### Calculated minimum direct gap and formation energy of crystals of space group P2/m that contain oxygen

This table gives minimum direct gap and formation energy for 11 crystals of space group P2/m that contain oxygen. The values are not measured. They were calculated with PBE, using CP2K 2026.2.

```
crystal     minimum direct gap (eV)  formation energy (eV/atom)
YScO3                           4.0                       -3.47
LaScO3                          3.1                       -3.30
ZrHfTi2O8                       1.5                       -3.08
NaLaZrTiO6                      2.3                       -3.06
ZrSi3O8                         1.2                       -2.60
ScAlCu2O4                       2.0                       -2.16
HfGe2SnO8                       1.0                       -1.95
Si2GeSnO8                       2.0                       -1.91
TaSbO5                          0.8                       -1.84
AlGaCu2O4                       1.2                       -1.65
InAg7O4                         1.0                       -0.14
```

The formation energy is highest for InAg7O4, at -0.14 eV/atom, and lowest for YScO3, at -3.47 eV/atom. In general, the minimum direct gap is smaller where the formation energy is higher, although there are exceptions. Compare Si2GeSnO8 and ZrSi3O8. Si2GeSnO8 has the higher formation energy, -1.91 eV/atom against -2.60 eV/atom. Its minimum direct gap, however, is larger: 2.0 eV against 1.2 eV. The tendency also fails for AlGaCu2O4 and HfGe2SnO8. AlGaCu2O4 has the higher formation energy of the two (-1.65 eV/atom and -1.95 eV/atom), yet the minimum direct gap of AlGaCu2O4, 1.2 eV, is larger than the 1.0 eV of HfGe2SnO8. If we take the 3 crystals that contain scandium, their average formation energy is -2.98 eV/atom. The remaining crystals average -2.03 eV/atom.